# Crystals that contain magnesium: band gaps

We calculate the band gaps of 15 crystals that contain magnesium with PBE0, using the unnamed plane-wave code, and collect the values in the table below. The crystal structures come from an earlier relaxation with PBE. We take the mean atomic mass directly from the formula rather than from the calculations.

\begin{tabular}{lrrr}
\hline
crystal & structure & band gap (eV) & mean atomic mass (u) \\
\hline
MgZnO2 & P3m1 & 4.1 & 30.4 \\
Mg3ZnO4 & P4/mmm & 5.0 & 25.3 \\
MgZnO2 & Pmn2\_1 & 4.2 & 30.4 \\
Mg3ZnO4 & Pm-3m & 4.7 & 25.3 \\
Mg2SiO4 & spinel & 7.4 & 20.1 \\
MgZnO2 & Pmc2\_1 & 4.4 & 30.4 \\
MgGeO3 & C2/m & 5.2 & 29.0 \\
Mg2SnO4 & spinel & 4.3 & 33.0 \\
MgTe & rock salt & 1.7 & 76.0 \\
Mg2TiO4 & spinel & 7.0 & 22.9 \\
Mg3ZnO4 & Cmmm & 5.7 & 25.3 \\
Mg2CdO3 & P-3m1 & 4.1 & 34.8 \\
MgCoO2 & Pmn2\_1 & 3.4 & 28.8 \\
Sr2MgWO6 & I4/m & 5.1 & 47.9 \\
Mg2ZnO3 & P-3m1 & 5.4 & 27.0 \\
\hline
\end{tabular}

The table shows a general tendency for the band gap to decrease as the mean atomic mass increases, although not in every case. An exception is Sr2MgWO6: its mean atomic mass of 47.9 u is higher than that of MgCoO2 (28.8 u), while its band gap of 5.1 eV is larger than that of MgCoO2 (3.4 eV). Mg2SiO4 has the largest band gap in the table, 7.4 eV, and MgTe has the smallest, 1.7 eV.